# Lattice parameter a and Fermi velocity across crystals of space group P4mm that contain sulfur

This table gives calculated lattice parameter a and Fermi velocity for 6 crystals of space group P4mm that contain sulfur. The calculations used rev-vdW-DF2 and were run in Quantum ESPRESSO 7.5.

| crystal | a (Å) | mean Fermi velocity (×10⁵ m/s) |
|---|---|---|
| ZnGeS2 | 4.703 | 5.00 |
| ZnPbS2 | 4.844 | 4.87 |
| ZnSnS2 | 4.817 | 4.36 |
| Cu2SeS | 3.700 | 4.08 |
| Ni2SeS | 3.737 | 3.16 |
| Fe2SeS | 3.609 | 2.75 |

Of all entries, ZnPbS2 has the largest lattice parameter a (4.844 Å) and Fe2SeS the smallest lattice parameter a (3.609 Å). There is a clear tendency here. Where the lattice parameter a is larger, the Fermi velocity is usually higher too. ZnPbS2 and ZnGeS2 are an exception. ZnPbS2 has a larger lattice parameter a than ZnGeS2 (4.844 Å and 4.703 Å), but a lower Fermi velocity (4.87 ×10⁵ m/s and 5.00 ×10⁵ m/s).